Here are 14 crystals that contain cadmium. We calculated their density, Poisson's ratio and formation energy with MACE-MPA-0, using MACE. Don't count the mean atomic mass as a result. It comes from the formula alone.

```json
[
  {"crystal": "NbCd3", "structure": "Cu3Au type", "density (g/cm³)": 9.139, "Poisson's ratio": 0.279, "formation energy (eV/atom)": 0.15, "mean atomic mass (u)": 107.5},
  {"crystal": "CdHgTeS", "structure": "P-4m2", "density (g/cm³)": 6.218, "Poisson's ratio": 0.345, "formation energy (eV/atom)": -0.33, "mean atomic mass (u)": 118.2},
  {"crystal": "Zn3CdHg2Se6", "structure": "Cm", "density (g/cm³)": 6.053, "Poisson's ratio": 0.338, "formation energy (eV/atom)": -0.51, "mean atomic mass (u)": 98.6},
  {"crystal": "ZnCdSn2Sb4", "structure": "I-4", "density (g/cm³)": 5.498, "Poisson's ratio": 0.359, "formation energy (eV/atom)": -0.04, "mean atomic mass (u)": 112.8},
  {"crystal": "CdTeO4", "structure": "Pmn2_1", "density (g/cm³)": 5.464, "Poisson's ratio": 0.323, "formation energy (eV/atom)": -1.07, "mean atomic mass (u)": 50.7},
  {"crystal": "Cd4Te3Se", "structure": "P-43m", "density (g/cm³)": 5.402, "Poisson's ratio": 0.344, "formation energy (eV/atom)": -0.52, "mean atomic mass (u)": 113.9},
  {"crystal": "Mg3ZnCd4O8", "structure": "P1", "density (g/cm³)": 5.148, "Poisson's ratio": 0.363, "formation energy (eV/atom)": -1.79, "mean atomic mass (u)": 44.7},
  {"crystal": "CdCu2GeSe2S2", "structure": "C2", "density (g/cm³)": 5.016, "Poisson's ratio": 0.335, "formation energy (eV/atom)": -0.38, "mean atomic mass (u)": 66.8},
  {"crystal": "MnCdTeSe", "structure": "I-4m2", "density (g/cm³)": 4.955, "Poisson's ratio": 0.354, "formation energy (eV/atom)": -0.42, "mean atomic mass (u)": 93.5},
  {"crystal": "CdSnS3", "structure": "R-3", "density (g/cm³)": 4.792, "Poisson's ratio": 0.389, "formation energy (eV/atom)": -0.41, "mean atomic mass (u)": 65.5},
  {"crystal": "Mg3CdSiSnO8", "structure": "R3m", "density (g/cm³)": 4.766, "Poisson's ratio": 0.316, "formation energy (eV/atom)": -2.34, "mean atomic mass (u)": 32.9},
  {"crystal": "MgZnCdTeSe2", "structure": "Cmc2_1", "density (g/cm³)": 4.653, "Poisson's ratio": 0.320, "formation energy (eV/atom)": -0.80, "mean atomic mass (u)": 81.3},
  {"crystal": "MgSc4CdO8", "structure": "F-43m", "density (g/cm³)": 4.122, "Poisson's ratio": 0.306, "formation energy (eV/atom)": -3.19, "mean atomic mass (u)": 31.8},
  {"crystal": "Sc2CdSi2O8", "structure": "P-3c1", "density (g/cm³)": 3.365, "Poisson's ratio": 0.375, "formation energy (eV/atom)": -2.92, "mean atomic mass (u)": 29.7}
]
```

Which crystal has the highest Poisson's ratio? That's CdSnS3, at 0.389. The lowest belongs to NbCd3, at 0.279. What about the Poisson's ratio and the density? In this table I don't see a clear link between them.